**Results for crystals that contain nitrogen: effective electron mass and phonon-limited electron mobility at 300 K**

The following 10 crystals that contain nitrogen are shown with effective electron mass and phonon-limited electron mobility at 300 K. The calculations used r2SCAN and were run in VASP 6.6.1. Mobilities combine HSE06 bands (VASP) with GGA electron–phonon couplings (Quantum ESPRESSO).

| crystal | electron mass (mₑ) | electron mobility at 300 K (cm²/(V s)) |
|---|---|---|
| Sc2AlInN4 (Cm) | 0.5 | 199.6 |
| YSc2InN4 (P4mm) | 0.3 | 215.5 |
| SrCa2N2 (P-3m1) | 0.3 | 156.6 |
| Sc2AlInN4 (P3m1) | 0.3 | 435.5 |
| Al2PN (Pmc2_1) | 0.3 | 796.2 |
| Al2GaP2N (Imm2) | 0.3 | 620.5 |
| GaN (rock salt) | 0.2 | 891.1 |
| InSiCN (P3m1) | 0.2 | 833.6 |
| ScAlIn2N4 (Cm) | 0.2 | 778.0 |
| YScIn2N4 (Cm) | 0.2 | 1077.0 |

Most pairs of crystals follow one pattern. The one with the larger effective electron mass has the lower phonon-limited electron mobility at 300 K. One exception is Sc2AlInN4 (Cm) against SrCa2N2. Sc2AlInN4 (Cm) has the larger effective electron mass (0.5 mₑ against 0.3 mₑ), but its phonon-limited electron mobility at 300 K is higher: 199.6 cm²/(V s) against 156.6 cm²/(V s). Of these crystals, YScIn2N4 has the highest phonon-limited electron mobility at 300 K, at 1077.0 cm²/(V s). SrCa2N2 has the lowest phonon-limited electron mobility at 300 K, at 156.6 cm²/(V s).